Results for point defects in crystals that contain bromine: maximum gap near the Fermi level, distance to the site's neighbours and maximum atomic spin moment

For 16 point defects in crystals that contain bromine, the maximum gap near the Fermi level, distance to the site's neighbours and maximum atomic spin moment were calculated with PBEsol, using GPAW 26.7.0, and are collected in the table.

| crystal | crystal structure | defect | max. gap near the Fermi level (eV) | mean distance to neighbours (Å) | max. spin moment of an atom (μB) |
|---|---|---|---|---|---|
| CuBr | zinc blende | Ni-doped, cell of 32 atoms | 0.231 | 2.3819 | 0.730 |
| SrLi4Se2Br2 | P4/mmm | Sb-doped, cell of 36 atoms | 0.885 | 2.7831 | 0.266 |
| CsBrF4 | Immm | Se-doped, cell of 24 atoms | 1.433 | 1.9081 | 0.341 |
| Cs6BrCl5 | Cmmm | 10% Se | 3.804 | 3.6157 | 0.343 |
| Sr2H2BrCl | P4mm | Se-doped, cell of 24 atoms | 2.587 | 3.3168 | 0.227 |
| Cs2IBr | I4/mmm | Te-doped, −0.8% biaxial strain in the (001) plane, cell of 32 atoms | 3.049 | 3.8657 | 0.320 |
| CsRbIBr | P4/mmm | S-doped, cell of 32 atoms | 2.956 | 3.5991 | 0.439 |
| Na4BrCl3 | Pm-3m | Te-doped, cell of 32 atoms | 3.092 | 3.0530 | 0.332 |
| RbBr | rock salt | 6.25% S | 3.400 | 3.3904 | 0.430 |
| K2PdBr4 | P4/mmm | 25% Cu | 1.429 | 2.4139 | 0.414 |
| Li2BrCl | Imma | Se-doped, cell of 32 atoms | 3.926 | 2.6835 | 0.317 |
| BiBrO | – | Pb-doped, sheet, cell of 24 atoms | 1.962 | 2.3798 | 0.173 |
| CsBr | CsCl type | Se-doped, cell of 32 atoms | 3.518 | 3.6895 | 0.336 |
| Cs2BrCl | P4/mmm | S-doped, +1.2% biaxial strain in the (001) plane, cell of 32 atoms | 3.715 | 3.8677 | 0.419 |
| Rb2IBr | P4/mmm | Se-doped, cell of 32 atoms | 3.290 | 3.4596 | 0.341 |
| Ca2Br3Cl | Pm | Bi-doped, cell of 24 atoms | 2.435 | 3.0530 | 0.308 |

Crystals with a larger maximum gap near the Fermi level mostly have a larger distance to the site's neighbours as well. Not all crystals follow this pattern. For Se-doped Li2BrCl, the maximum gap near the Fermi level is 3.926 eV and thus larger than the 3.049 eV of Te-doped Cs2IBr, while the distance to the site's neighbours of Se-doped Li2BrCl (2.6835 Å) is smaller than that of Te-doped Cs2IBr (3.8657 Å).